This table presents the formation energy, mean nearest-neighbour distance and density of 11 crystals of space group P-62m. The values were computed with SevenNet-l3i5 using SevenNet 0.13.0. The mean atomic mass given in the table is derived from the composition rather than from the calculations.

```
crystal     formation energy (eV/atom)  mean nearest-neighbour distance (Å)  mean atomic mass (u)  density (g/cm³)
Na2OsO4                        -1.3529                                2.043                 42.89              5.8
YGaPt                          -1.1029                                2.794                117.90              9.8
Ti6Si2B                        -0.6900                                2.508                 39.35              4.4
YGaSn                          -0.5548                                2.877                 92.45              6.5
Na2OsS4                        -0.4287                                2.504                 52.06              4.2
Na2OsSe4                       -0.3945                                2.645                 78.87              5.7
FeRhGe                         -0.3014                                2.512                 77.13              8.9
W6P5N                          -0.2960                                2.345                105.99             13.1
Zr6In2Ni                       -0.2887                                2.858                 92.85              7.1
Ga6Si2B                         0.2796                                2.577                 53.92              5.5
Cs3NbAl2C3                      0.3951                                2.549                 64.63              4.8
```

Of all the entries, W6P5N shows the highest density (13.1 g/cm³) and Na2OsS4 the lowest (4.2 g/cm³). A higher density is usually accompanied by a higher mean atomic mass in this table. Not every crystal fits. Na2OsO4 has a higher density than Cs3NbAl2C3 (5.8 g/cm³ against 4.8 g/cm³), but a lower mean atomic mass (42.89 u against 64.63 u). In spite of heavier atoms, Cs3NbAl2C3 falls below Na2OsO4 in density, since the volume per atom of Cs3NbAl2C3, 22.539 Å³, is greater than that of Na2OsO4, 12.328 Å³. The same irregularity appears in the comparison of FeRhGe with YGaSn, where FeRhGe combines the higher density (8.9 g/cm³, against 6.5 g/cm³) with a mean atomic mass that is lower (77.13 u, against 92.45 u). YGaSn has heavier atoms than FeRhGe yet is less dense. The larger volume per atom, 23.742 Å³ against 14.454 Å³, accounts for this. With densities of 5.8 g/cm³ and 5.7 g/cm³, Na2OsO4 and Na2OsSe4 are almost alike in this respect, whereas their mean atomic masses, 42.89 u and 78.87 u, are clearly apart.